Band gaps of crystals of space group P3m1, calculated values

The following table gives band gaps for 8 crystals of space group P3m1. The values were obtained from LDA calculations performed with FLEUR. The structures used here are those obtained from an earlier relaxation with PBE. The values of mean atomic mass derive from the composition, not from the calculations.

| crystal | band gap (eV) | mean atomic mass (u) |
|---|---|---|
| ZnCdTe2 | 0.39 | 108.25 |
| Zn3HgS4 | 0.57 | 65.62 |
| Ga3SbAs2 | 0.00 | 80.13 |
| CuAuSnBi | 0.00 | 147.05 |
| ZnSiN2 | 0.72 | 30.37 |
| Ga3AlN4 | 2.15 | 36.52 |
| Ni2CuPb | 0.00 | 97.03 |
| GaAlAs2 | 0.41 | 61.64 |

The table shows band gap and mean atomic mass moving in opposite directions: where the band gap is larger, the mean atomic mass is mostly lower. ZnCdTe2 and Ga3SbAs2 run against this tendency. The band gap of ZnCdTe2 is larger (0.39 eV against 0.00 eV), yet its mean atomic mass is higher (108.25 u against 80.13 u).